# Table of density and mean nearest-neighbour distance for crystals of space group Pm

This table contains 6 crystals of space group Pm. Their density and mean nearest-neighbour distance were not taken from experiment but calculated with PBE in VASP.

| crystal | density (g/cm³) | mean nearest-neighbour distance (Å) |
|---|---|---|
| HfTa3Si4 | 10.95 | 2.53 |
| NiPtRu2Ge4 | 10.22 | 2.45 |
| Hf2SiGe3N8 | 6.16 | 1.85 |
| FeCoNi8PdPt | 10.36 | 2.47 |
| ZrHfNbNiSi4 | 7.03 | 2.48 |
| Ni7PdSiGe7 | 7.86 | 2.36 |

The mean nearest-neighbour distance ranges from 1.85 Å for Hf2SiGe3N8 to 2.53 Å for HfTa3Si4. For most crystals in the table, a higher density is accompanied by a larger mean nearest-neighbour distance. One deviation is found for NiPtRu2Ge4 and ZrHfNbNiSi4. The density is 10.22 g/cm³ for NiPtRu2Ge4 and 7.03 g/cm³ for ZrHfNbNiSi4, while the mean nearest-neighbour distance is 2.45 Å and 2.48 Å, so the mean nearest-neighbour distance of NiPtRu2Ge4 is smaller despite its higher density.